Crystals of space group Pmma compared by bulk moduli

For this exercise we calculated the bulk moduli of 12 crystals of space group Pmma with PBE, using the unnamed plane-wave code, and collected the results in the table. Unlike the other values, the mean atomic mass needs no calculation beyond the formula.

| crystal | mean atomic mass (u) | bulk modulus (GPa) |
|---|---|---|
| Pt2SiGe | 122.7 | 159.73 |
| ZnCdPbO4 | 64.1 | 115.30 |
| NbVO4 | 34.6 | 115.00 |
| ZrHfSiGe | 92.6 | 113.11 |
| SiGe | 50.4 | 74.01 |
| SiSn | 73.4 | 54.25 |
| InAu3O2 | 123.0 | 51.39 |
| MgZn | 44.8 | 49.40 |
| InAg3O2 | 78.4 | 45.78 |
| NbVSe4 | 76.6 | 34.83 |
| Li2MgAg | 36.5 | 32.24 |
| NbVS4 | 45.3 | 32.19 |

The bulk modulus does not follow the mean atomic mass in any recognisable way in this set. The bulk modulus ranges from 32.19 GPa for NbVS4 to 159.73 GPa for Pt2SiGe.